Each row of the table corresponds to one of 9 crystals of space group C2/m and gives its mean nearest-neighbour distance and density. The values were calculated with SevenNet-l3i5 using SevenNet.

```
crystal     mean nearest-neighbour distance (Å)  density (g/cm³)
Mg2ZnO3                                   2.128             4.56
Y5ScTa2O14                                2.100             6.13
Cu7AgO4                                   1.877             6.35
Sn4SeS3                                   2.925             5.27
ZrHf2WC4                                  2.258            11.61
W2Mo                                      2.744            15.94
Zr2NbWC4                                  2.251             8.80
In6Br5Cl                                  3.312             4.79
Al3Ir                                     2.640             7.62
```

The mean nearest-neighbour distance is largest for In6Br5Cl, with 3.312 Å, and smallest for Cu7AgO4, with 1.877 Å. There is no evident connection between the mean nearest-neighbour distance and the density of the crystals listed here.